## Minimum direct gap and mean nearest-neighbour distance of crystals of three elements

Here are 19 crystals of three elements. The columns show minimum direct gap and mean nearest-neighbour distance. These are calculated values. The method is BEEF-vdW, and the program is VASP 6.6.1. The atomic mass column needs no calculation. The formula fixes it.

```
crystal	minimum direct gap (eV)	mean atomic mass (u)	mean nearest-neighbour distance (Å)
GaInP2 (P3m1)	0.5	61.62	2.444
ZnCd5Te6 (P3m1)	0.5	116.09	2.842
GaCuS2 (I-42d)	0.7	49.35	2.329
AlIn4P5 (R3m)	0.8	64.11	2.519
ZrPbN2 (R-3m)	1.1	81.61	2.383
Sb2SeO2 (I4/mmm)	1.2	70.90	2.472
SrMg2As2 (P-3m1)	1.6	57.21	2.810
Al3InN4 (Amm2)	1.9	31.47	1.935
HfSiS4 (I4_1/amd)	1.9	55.80	2.213
ZnGa2O4 (spinel)	2.5	38.40	2.014
SiGeO4 (I4_1md)	2.8	27.45	1.798
KTaO3 (cubic perovskite)	2.8	53.61	2.186
BaSrO4 (Cmmm)	3.0	48.16	1.917
BaTiO3 (R3m)	3.1	46.64	2.057
LuNbO4 (I4_1/a)	3.8	55.31	1.955
YTaO4 (P2/c)	4.4	55.64	1.990
Y2Si2O7 (C2/m)	5.0	31.45	1.755
Ca2SiO4 (I4/mmm)	5.3	24.61	1.964
HfSiO4 (I4_1/amd)	5.7	45.10	1.718
```

Among these crystals, ZnCd5Te6 has the largest mean nearest-neighbour distance. HfSiO4 has the smallest one. A larger mean nearest-neighbour distance mostly goes with a higher mean atomic mass. The link is not strict. Ca2SiO4 and HfSiO4 break this trend. Ca2SiO4 has the larger mean nearest-neighbour distance of the two, 1.964 Å against 1.718 Å. Yet its mean atomic mass is lower: 24.61 u against 45.10 u.